Calculations with UPET 0.3.1 at the PET-MAD-S 1.6 level furnish the bulk modulus, mean nearest-neighbour distance and formation energy of the 13 crystals of space group Cm collected in the following table. Unlike the other columns, the mean atomic mass is fixed by the formula alone and was not calculated.

```
crystal,bulk modulus (GPa),mean nearest-neighbour distance (Å),mean atomic mass (u),formation energy (eV/atom)
Si2GeSn2C3,100.8,1.9092,50,0.58
Si7Ge3Sn3C,75.4,2.2912,56,0.20
Ge7Pb3,48.4,2.5654,113,0.16
Si2Sn,65.9,2.4333,58,0.13
W2MoSi3Ge3,185.9,2.6012,85,-0.13
ZrHfSi2C4,175.8,1.9537,47,-0.19
Cu4I3Cl,47.2,2.4667,84,-0.35
TaNbAs2P2,127.4,2.5219,81,-0.65
Zr4Ti2NbMoSi8,151.4,2.5185,55,-0.78
TaNbP2,169.9,2.4912,84,-0.79
TaNbCN,255.5,2.2298,75,-0.92
Zr5HfC3N3,219.6,2.2937,59,-1.43
Zr4HfTaNbN7,223.7,2.2384,65,-1.71
```

There is a general tendency for the formation energy to be lower in those crystals whose bulk modulus is higher. The tendency does not hold for Si2GeSn2C3 and Cu4I3Cl. Although the bulk modulus of Si2GeSn2C3 is higher (100.8 GPa as against 47.2 GPa), its formation energy of 0.58 eV/atom is higher than the -0.35 eV/atom of Cu4I3Cl. No crystal in the table exceeds TaNbCN in bulk modulus (255.5 GPa), and none falls below Cu4I3Cl (47.2 GPa).